Tabulated are calculated surface energy, maximum atomic spin moment and work function (PBEsol, Quantum ESPRESSO) for 12 films with (10-10) faces.

\begin{tabular}{lrrrrr}
\hline
crystal & crystal structure & film & surface energy (J/m²) & max. spin moment of an atom (μB) & work function (eV) \\
\hline
BaMoS3(10-10) & P6\_3/mmc & 17.3 Å & 0.3 & 0.84 & 3.70 \\
MnNiTe2(10-10) & P-3m1 & 6.9 Å & 0.5 & 3.50 & 4.57 \\
CrFe2(10-10) & P-3m1 & 6.9 Å & 3.3 & 2.34 & 4.60 \\
FeGe(10-10) & P6/mmm & 11.3 Å & 1.6 & 1.82 & 4.62 \\
FeCo(10-10) & R-3m & 3.6 Å & 2.7 & 2.77 & 4.66 \\
FeSb(10-10) & NiAs type & 6.8 Å & 1.4 & 1.87 & 4.66 \\
CoCu(10-10) & P-3m1 & 4.3 Å & 2.2 & 1.79 & 4.86 \\
Be2Fe(10-10) & P6\_3/mmc & 7.2 Å & 3.2 & 2.32 & 4.88 \\
FePd(10-10) & NiAs type & 7.0 Å & 1.8 & 3.00 & 5.02 \\
MnCoS2(10-10) & P-3m1 & 8.5 Å & 0.7 & 2.46 & 5.13 \\
NiPd(10-10) & P-3m1 & 9.2 Å & 1.6 & 0.86 & 5.16 \\
NiPt(10-10) & R-3m & 4.6 Å & 2.3 & 0.94 & 5.36 \\
\hline
\end{tabular}

Here the work function does not follow the maximum atomic spin moment in any evident way. MnNiTe2(10-10) has the largest maximum atomic spin moment (3.50 μB), BaMoS3(10-10) the smallest (0.84 μB).